## Listing of volume per atom, band gap and maximum zone-centre phonon frequency without LO shift for crystals of three elements

All values below come from PBEsol calculations in Quantum ESPRESSO and give the volume per atom, band gap and maximum zone-centre phonon frequency without LO shift of 10 crystals of three elements.

```
crystal,volume per atom (Å³),band gap (eV),"max. phonon at Γ, no LO shift (cm⁻¹)"
Na2MoO4 (spinel),13.4,4.449,896.0
KCuTe (P4/nmm),26.1,0.675,153.1
Ca3SnO (Pm-3m),21.7,0.000,296.1
CaHgBi (half-Heusler),30.3,0.000,143.4
Ba3SnO (Pm-3m),31.6,0.000,174.6
K5AgS3 (P-62m),31.9,1.152,259.1
RbCu4S3 (P4/mmm),17.1,0.000,299.8
LiHgN (half-Heusler),13.3,0.000,285.1
ZnHgSe2 (P6_3mc),25.5,0.000,224.0
Ba6GeO8 (Fm-3m),20.0,0.829,451.5
```

Sorting by maximum zone-centre phonon frequency without LO shift roughly reverses the order by volume per atom: the higher the maximum zone-centre phonon frequency without LO shift, the smaller the volume per atom, on the whole. Compare K5AgS3 with KCuTe: the maximum zone-centre phonon frequency without LO shift of K5AgS3 is higher at 259.1 cm⁻¹ (against 153.1 cm⁻¹), but its volume per atom of 31.9 Å³ is larger than the 26.1 Å³ of KCuTe. Averaged over the 4 crystals that contain oxygen, the maximum zone-centre phonon frequency without LO shift is 454.6 cm⁻¹. The others average 227.4 cm⁻¹. The highest maximum zone-centre phonon frequency without LO shift belongs to Na2MoO4 (896.0 cm⁻¹), the lowest to CaHgBi (143.4 cm⁻¹).